We calculated the defect formation energy and outward shift of the neighbours of 8 tantalum vacancies with PET-OMAD-S as implemented in UPET, and the values are collected in the table.

| crystal | crystal structure | defect | defect formation energy (eV) | mean outward shift of neighbours (Å) |
|---|---|---|---|---|
| Ta3SnS6 | P6_3/mcm | Ta vacancy (site 2 of 2), cell of 39 atoms | 4.9 | 0.189 |
| TaNb2CN2 | P3m1 | Ta vacancy, cell of 23 atoms | 4.6 | 0.110 |
| Ta2NbC3 | P-6m2 | Ta vacancy (site 1 of 3), cell of 35 atoms | 5.3 | 0.066 |
| TiTaAl6 | Cmmm | Ta vacancy, cell of 31 atoms | 2.0 | -0.022 |
| TaNbP2 | Cm | Ta vacancy (site 1 of 3), cell of 35 atoms | 3.6 | -0.034 |
| Ti2TaAl5 | P4/mmm | Ta vacancy, cell of 31 atoms | 1.3 | -0.041 |
| TiTa2Si4Ge2 | C2 | Ta vacancy, cell of 26 atoms | 3.4 | -0.057 |
| Ta2Mo2AsP3 | Cm | Ta vacancy (site 1 of 2), cell of 23 atoms | 2.3 | -0.101 |

Crystals with a higher defect formation energy generally had a larger outward shift of the neighbours, although the trend was not strict. An exception was the Ta vacancy in TiTa2Si4Ge2, whose defect formation energy of 3.4 eV exceeded the 2.0 eV of the Ta vacancy in TiTaAl6, while its outward shift of the neighbours of -0.057 Å was smaller than the -0.022 Å of the Ta vacancy in TiTaAl6. The Ta vacancy in Ta2Mo2AsP3 and the Ta vacancy in Ti2TaAl5 also ran counter to the tendency, in that the Ta vacancy in Ta2Mo2AsP3 had a higher defect formation energy than the Ta vacancy in Ti2TaAl5 (2.3 eV and 1.3 eV, respectively) but an outward shift of the neighbours that was smaller (-0.101 Å compared with -0.041 Å).

Only neutral defects were considered, with energies referenced to exchange of atoms with the pure elements.